Results for crystals of space group R-3m: minimum direct gaps

For 9 crystals of space group R-3m, minimum direct gaps were calculated with G0W0@HSE06 in VASP 6.6.1 and are given in the table. Relaxation of the structures had been done with r2SCAN, ahead of the calculations listed here. Mean atomic masses were taken from the formulas and were not a result of the calculations.

```
crystal	mean atomic mass (u)	minimum direct gap (eV)
GaAlN2	31	4.694
CdCN2	38	4.258
YGaN2	47	3.082
BP	21	3.498
SrZrN2	52	1.659
GaInN2	53	1.743
CaZrN2	40	2.233
ZrPbN2	82	1.704
ScGaN2	36	4.318
```

In minimum direct gap, the table spanned 1.659 eV (SrZrN2) to 4.694 eV (GaAlN2). Where the minimum direct gap was larger, the mean atomic mass was mostly lower. The comparison of ScGaN2 with BP ran the other way. With 4.318 eV against 3.498 eV, ScGaN2 had the larger minimum direct gap, yet its mean atomic mass of 36 u was higher than the 21 u of BP. A mean minimum direct gap of 1.865 eV was found for the 3 crystals that contain zirconium, and of 3.599 eV for the others.